Here we give the mean nearest-neighbour distance, maximum zone-centre phonon frequency without LO shift, formation energy and density for 9 crystals that contain oxygen. These are calculated values, obtained with SevenNet-0 in SevenNet 0.13.0.

| crystal | structure | mean nearest-neighbour distance (Å) | max. phonon at Γ, no LO shift (cm⁻¹) | formation energy (eV/atom) | density (g/cm³) |
|---|---|---|---|---|---|
| Sr2HfTaO6 | I4/m | 2.171 | 670 | -3.13 | 7.6 |
| KYZr2O6 | Amm2 | 2.166 | 748 | -3.10 | 4.6 |
| Ca3LaTa3O12 | R3m | 2.048 | 897 | -3.07 | 6.7 |
| NaSc2CuO4 | C2/m | 1.992 | 586 | -2.56 | 3.9 |
| CaLa2Cu2O6 | I4/mmm | 2.119 | 599 | -2.33 | 6.2 |
| Ti2CdSnO6 | R3 | 1.982 | 634 | -2.29 | 5.4 |
| LaAg2SbSe2O2 | P4mm | 2.525 | 400 | -1.29 | 7.0 |
| Na2PBrO8 | P3 | 1.698 | 985 | -0.93 | 1.5 |
| Cd3Cu4O7 | Imm2 | 2.026 | 508 | -0.69 | 6.8 |

Sorting the table by density shows the mean nearest-neighbour distance mostly increasing along with it. Compare Cd3Cu4O7 and KYZr2O6. The density of Cd3Cu4O7 (6.8 g/cm³) is higher than that of KYZr2O6 (4.6 g/cm³), but the mean nearest-neighbour distance of Cd3Cu4O7 (2.026 Å) is smaller than that of KYZr2O6 (2.166 Å). LaAg2SbSe2O2 has the largest mean nearest-neighbour distance in the set, at 2.525 Å, while the smallest mean nearest-neighbour distance belongs to Na2PBrO8, at 1.698 Å.